## Crystals that contain magnesium: effective hole mass and effective electron mass

Each row gives the calculated effective hole mass and effective electron mass of one of 10 crystals that contain magnesium (PBE, GPAW).

| crystal | hole mass (mₑ) | electron mass (mₑ) |
|---|---|---|
| MgBeCd2Te4 (Cm) | 0.26 | 0.116 |
| MgCd3Se2S2 (Cmm2) | 0.35 | 0.131 |
| MgZn2CdSe2S2 (Cmm2) | 0.36 | 0.145 |
| MgCd2SeS2 (Imm2) | 0.40 | 0.158 |
| MgZn6CdO8 (Imm2) | 0.53 | 0.172 |
| MgCdS2 (R3m) | 0.47 | 0.194 |
| Mg5HgO6 (P2/m) | 1.11 | 0.291 |
| Mg4NbInO8 (I-4) | 3.71 | 0.419 |
| MgSiO3 (C2/c) | 3.58 | 0.428 |
| MgSn2PbO6 (R3) | 2.02 | 0.690 |

Broadly, effective electron mass and effective hole mass rise together, so a larger effective electron mass usually means a larger effective hole mass. MgSn2PbO6 goes against this: its effective electron mass is larger than that of Mg4NbInO8 (0.690 mₑ against 0.419 mₑ), yet its effective hole mass is smaller (2.02 mₑ against 3.71 mₑ). The effective hole mass ranges from 0.26 mₑ for MgBeCd2Te4 to 3.71 mₑ for Mg4NbInO8. The 6 crystals that contain cadmium average 0.40 mₑ in effective hole mass, the others 2.60 mₑ.